A table of distance to the site's neighbours, substitution energy and change in volume per atom for copper-doped crystals

For this exercise we take 11 copper-doped crystals and tabulate their distance to the site's neighbours, substitution energy and change in volume per atom, values that were calculated with MACE-MPA-0 using MACE.

```
crystal   crystal structure                      defect  mean distance to neighbours (Å)  substitution energy (eV)  change in volume (%)
Al4Ag3               I4/mmm  Cu-doped, cell of 35 atoms                             2.89                      0.33                −0.969
AuPd                   R-3m  Cu-doped, cell of 32 atoms                             2.84                     −0.06                −0.467
PtRu2                   R32  Cu-doped, cell of 24 atoms                             2.72                      0.57                −0.188
Mg2ZnS3                Immm  Cu-doped, cell of 30 atoms                             2.59                      1.30                 0.789
GaNi6Si              P4/mmm  Cu-doped, cell of 32 atoms                             2.55                      0.26                 0.218
SrNi2Ge            P6_3/mmc  Cu-doped, cell of 32 atoms                             2.48                      0.19                 0.101
SrZn2P2               P-3m1  Cu-doped, cell of 30 atoms                             2.48                      0.54                −0.268
ZnAl2O4                Cmcm  Cu-doped, cell of 42 atoms                             2.19                      2.05                 0.338
ThNi2B2C             I4/mmm  Cu-doped, cell of 30 atoms                             2.18                      0.58                 0.514
ZnGeN2               Pna2_1  Cu-doped, cell of 32 atoms                             2.09                      1.83                −0.285
SiC                    P3m1  Cu-doped, cell of 70 atoms                             2.03                      3.51                 0.447
```

There is a general tendency for the substitution energy to be lower in crystals whose distance to the site's neighbours is larger, even if not every pair follows it. Cu-doped PtRu2 and Cu-doped SrNi2Ge go against this tendency. Cu-doped PtRu2 has the larger distance to the site's neighbours (2.72 Å against 2.48 Å), yet its substitution energy is higher: 0.57 eV against 0.19 eV. A second exception appears when Cu-doped Mg2ZnS3 is compared with Cu-doped SrZn2P2. Cu-doped Mg2ZnS3 has the larger distance to the site's neighbours (2.59 Å against 2.48 Å), yet its substitution energy of 1.30 eV is higher than the 0.54 eV found for Cu-doped SrZn2P2. All defects considered here are neutral, and their energies are given for atoms exchanged with the pure elements.